Band gap and mean nearest-neighbour distance of crystals of space group P-6m2

Below are 6 crystals of space group P-6m2 with their band gap and mean nearest-neighbour distance. The values come from r2SCAN+D3(BJ)-ATM+SOC calculations run in the unnamed code.

```
crystal    band gap (eV)  mean nearest-neighbour distance (Å)
MoSn3S8            0.000                                 2.55
GaHgS2             0.000                                 2.42
MoSeS              0.640                                 2.47
GaTlS2             0.804                                 2.47
W3MoS8             0.931                                 2.40
Al2GaInN4          1.854                                 1.99
```

At one end of the mean nearest-neighbour distance column stands MoSn3S8 with 2.55 Å. At the other end stands Al2GaInN4 with 1.99 Å. Crystals with a larger band gap tend to have a smaller mean nearest-neighbour distance. Compare MoSeS with GaHgS2. With 0.640 eV against 0.000 eV, MoSeS has the larger band gap. Its mean nearest-neighbour distance, however, is larger, at 2.47 Å against 2.42 Å.